# Computed bulk modulus, formation energy, density and shear modulus for a set of crystals that contain bismuth

The table lists the bulk modulus, formation energy, density and shear modulus of 16 crystals that contain bismuth, calculated with PBEsol in the unnamed plane-wave code. It is not shown by calculations of this type that all of these crystals can be made. Some have so far only been described on paper.

```json
[
  {"crystal": "KBiF4", "structure": "Cmmm", "bulk modulus (GPa)": 29.74, "formation energy (eV/atom)": -2.5035, "density (g/cm³)": 4.40, "shear modulus (GPa)": 9.23},
  {"crystal": "In2CuBiSe2", "structure": "I-4m2", "bulk modulus (GPa)": 50.15, "formation energy (eV/atom)": -0.1773, "density (g/cm³)": 6.46, "shear modulus (GPa)": 14.72},
  {"crystal": "LiCdBi", "structure": "P4/nmm", "bulk modulus (GPa)": 40.74, "formation energy (eV/atom)": -0.2328, "density (g/cm³)": 7.97, "shear modulus (GPa)": 15.72},
  {"crystal": "NaBiO3", "structure": "C2/m", "bulk modulus (GPa)": 54.29, "formation energy (eV/atom)": -1.1742, "density (g/cm³)": 6.11, "shear modulus (GPa)": 23.87},
  {"crystal": "AgPtBi2", "structure": "P-3m1", "bulk modulus (GPa)": 87.26, "formation energy (eV/atom)": -0.1461, "density (g/cm³)": 12.55, "shear modulus (GPa)": 24.32},
  {"crystal": "Li9Bi2Sb", "structure": "Immm", "bulk modulus (GPa)": 30.96, "formation energy (eV/atom)": -0.5958, "density (g/cm³)": 4.64, "shear modulus (GPa)": 24.54},
  {"crystal": "Sr2Ca2Bi2O", "structure": "Imm2", "bulk modulus (GPa)": 39.33, "formation energy (eV/atom)": -1.5387, "density (g/cm³)": 5.72, "shear modulus (GPa)": 25.55},
  {"crystal": "Al2In2BiP3", "structure": "Amm2", "bulk modulus (GPa)": 62.19, "formation energy (eV/atom)": -0.1759, "density (g/cm³)": 4.79, "shear modulus (GPa)": 29.51},
  {"crystal": "Al3BiAs2", "structure": "I-4m2", "bulk modulus (GPa)": 60.52, "formation energy (eV/atom)": -0.2081, "density (g/cm³)": 4.76, "shear modulus (GPa)": 32.03},
  {"crystal": "YBi", "structure": "rock salt", "bulk modulus (GPa)": 59.75, "formation energy (eV/atom)": -0.9652, "density (g/cm³)": 8.15, "shear modulus (GPa)": 32.53},
  {"crystal": "LaBiTeO2", "structure": "I4mm", "bulk modulus (GPa)": 73.63, "formation energy (eV/atom)": -1.9792, "density (g/cm³)": 8.17, "shear modulus (GPa)": 33.71},
  {"crystal": "Bi4TeSeO4", "structure": "Cmmm", "bulk modulus (GPa)": 83.01, "formation energy (eV/atom)": -0.9792, "density (g/cm³)": 9.62, "shear modulus (GPa)": 36.57},
  {"crystal": "Ni3Sn2Bi2", "structure": "C2/m", "bulk modulus (GPa)": 99.64, "formation energy (eV/atom)": -0.1173, "density (g/cm³)": 10.42, "shear modulus (GPa)": 39.62},
  {"crystal": "YNiBi", "structure": "half-Heusler", "bulk modulus (GPa)": 90.59, "formation energy (eV/atom)": -0.7315, "density (g/cm³)": 9.07, "shear modulus (GPa)": 55.31},
  {"crystal": "LaSc2BiO6", "structure": "R3", "bulk modulus (GPa)": 126.11, "formation energy (eV/atom)": -3.0011, "density (g/cm³)": 6.65, "shear modulus (GPa)": 64.66},
  {"crystal": "AlBiO3", "structure": "R3c", "bulk modulus (GPa)": 139.54, "formation energy (eV/atom)": -2.1639, "density (g/cm³)": 8.56, "shear modulus (GPa)": 80.03}
]
```

At the upper end of the range of bulk modulus lies AlBiO3 with 139.54 GPa. At the lower end lies KBiF4 with 29.74 GPa. In general, a higher bulk modulus goes with a higher shear modulus in this table, although the relation does not hold for every pair. One deviation is found for AgPtBi2 and YBi. The bulk modulus is 87.26 GPa for AgPtBi2 and 59.75 GPa for YBi, while the shear modulus is 24.32 GPa and 32.53 GPa, so the shear modulus of AgPtBi2 is lower despite its higher bulk modulus.